# Calculated density and mean nearest-neighbour distance for crystals that contain silicon

We calculate the density and mean nearest-neighbour distance of 11 crystals that contain silicon with PBEsol, running GPAW, and collect the results in this table. The mean atomic mass does not come from the calculations. It follows directly from the formula. These calculations do not show whether all of these crystals can be made, and some exist only on paper.

```
crystal	structure	mean atomic mass (u)	density (g/cm³)	mean nearest-neighbour distance (Å)
Ba3Si4	P4_2/mnm	74.90	4.15	2.8180
Zr2TiTaSi4	Pmm2	65.45	6.71	2.6609
LiZrSiAs	P4/nmm	50.29	5.11	2.6087
Pd2W3Si4	C2/m	97.41	11.45	2.5578
TaNbMo2Si4	Pmmm	72.26	8.13	2.5443
SiGe5Sn2	Aem2	78.58	5.19	2.4808
SiGe3	P-4m2	61.49	4.60	2.4241
Si3Ge5	Pm	55.93	4.27	2.4011
CoRuSi4	R-3m	45.39	5.50	2.3099
Y2SiGeO7	Cm	35.50	4.36	1.7911
SiC	Ama2	20.05	3.00	1.7080
```

Ba3Si4 has the largest mean nearest-neighbour distance in the table, at 2.8180 Å, and SiC has the smallest, at 1.7080 Å. The data show a tendency for the mean nearest-neighbour distance to follow the mean atomic mass, so crystals with a higher mean atomic mass mostly show a larger mean nearest-neighbour distance. SiGe5Sn2 breaks the pattern relative to Zr2TiTaSi4. Its mean atomic mass is higher (78.58 u against 65.45 u), while its mean nearest-neighbour distance is smaller (2.4808 Å against 2.6609 Å).